For 16 crystals that contain silicon, density, mean nearest-neighbour distance and formation energy were calculated with PBEsol in GPAW. The table sums up what came out. Unlike the other columns, mean atomic mass follows from the chemical formula alone.

| crystal | structure | density (g/cm³) | mean nearest-neighbour distance (Å) | formation energy (eV/atom) | mean atomic mass (u) |
|---|---|---|---|---|---|
| ZrSiO4 | R-3m | 5.427 | 1.9577 | -2.5240 | 30.6 |
| ZrSi | Cmcm | 5.748 | 2.5779 | -1.0311 | 59.7 |
| Hf2Si3GeN8 | Pm | 5.880 | 1.8067 | -0.9497 | 44.7 |
| HfBeSi | P6_3/mmc | 8.581 | 2.3457 | -0.6976 | 71.9 |
| TiNi6Si4 | P-6m2 | 6.601 | 2.2812 | -0.6620 | 46.6 |
| Ti3NiSi4 | Pm | 4.744 | 2.4325 | -0.6236 | 39.3 |
| Pd4Si3Ge | Cmc2_1 | 8.102 | 2.4426 | -0.5847 | 72.8 |
| CuAgHgSiSe4 | I-4 | 6.290 | 2.4046 | -0.2581 | 89.5 |
| Ir7Si2Ge2 | P3m1 | 15.632 | 2.4437 | -0.1292 | 140.6 |
| OsSi | NiAs type | 12.565 | 2.4363 | -0.0413 | 109.2 |
| Si3Ge5 | P3m1 | 4.265 | 2.4028 | 0.0217 | 55.9 |
| Si11Sn | P3m1 | 2.802 | 2.3673 | 0.0550 | 35.6 |
| Si7Sn | Cm | 3.028 | 2.3793 | 0.0819 | 39.4 |
| Al2Si | P-3m1 | 2.927 | 2.7235 | 0.1198 | 27.3 |
| SiGe | Iba2 | 4.312 | 2.3855 | 0.1396 | 50.4 |
| SrTaSi2Sn2 | Amm2 | 6.928 | 2.7527 | 0.1583 | 93.7 |

- Sorting by density mostly sorts by mean atomic mass as well: crystals with a higher density generally show a higher mean atomic mass.
- Compare ZrSiO4 with Si3Ge5: ZrSiO4 has the higher density, 5.427 g/cm³ against 4.265 g/cm³, and still its mean atomic mass is lower, 30.6 u against 55.9 u.
- Even with heavier atoms, Si3Ge5 comes out less dense than ZrSiO4. That is down to volume per atom: 21.8 Å³ for Si3Ge5 versus 9.3 Å³ for ZrSiO4.
- Another exception is TiNi6Si4 compared with ZrSi. TiNi6Si4 has the higher density (6.601 g/cm³ against 5.748 g/cm³), yet its mean atomic mass of 46.6 u is lower than the 59.7 u of ZrSi.
- The lower density of ZrSi comes entirely from the space its atoms take up. Its volume per atom is 17.2 Å³, against 11.7 Å³ for TiNi6Si4, which more than cancels the heavier atoms.
- Of all the crystals listed, Ir7Si2Ge2 has the highest density (15.632 g/cm³) and Si11Sn the lowest (2.802 g/cm³).